The table below gives the mean nearest-neighbour distance and surface energy of 10 films that contain tungsten, calculated with PBE in the unnamed code.

| crystal | crystal structure | film | mean nearest-neighbour distance (Å) | surface energy (J/m²) |
|---|---|---|---|---|
| Tl2WCl6(110) | Fm-3m | 7.1 Å | 2.5768 | 0.050 |
| TiWO5(100) | Pmn2_1 | 7.6 Å | 1.7789 | 0.435 |
| WAs2(110) | C2/m | 12.4 Å | 2.5527 | 0.977 |
| Sr2NiWO6(100) | I4/m | 8.4 Å | 1.9924 | 0.993 |
| WMoN2(11-20) | P3m1 | 5.9 Å | 1.9680 | 1.238 |
| Ti3WCN(010) | Imm2 | 8.6 Å | 2.0545 | 1.992 |
| Al5W(10-10) | P6_322 | 12.8 Å | 2.6950 | 2.016 |
| Pt3W(100) | I4/mmm | 3.9 Å | 2.6039 | 2.025 |
| WC(11-20) | wurtzite | 9.4 Å | 1.9934 | 2.037 |
| Hf2TiWC4(010) | C2/m | 6.4 Å | 2.0777 | 3.101 |

Of all the crystals listed, Al5W(10-10) has the largest mean nearest-neighbour distance (2.6950 Å) and TiWO5(100) the smallest (1.7789 Å). For this set of crystals, mean nearest-neighbour distance and surface energy appear to be unrelated.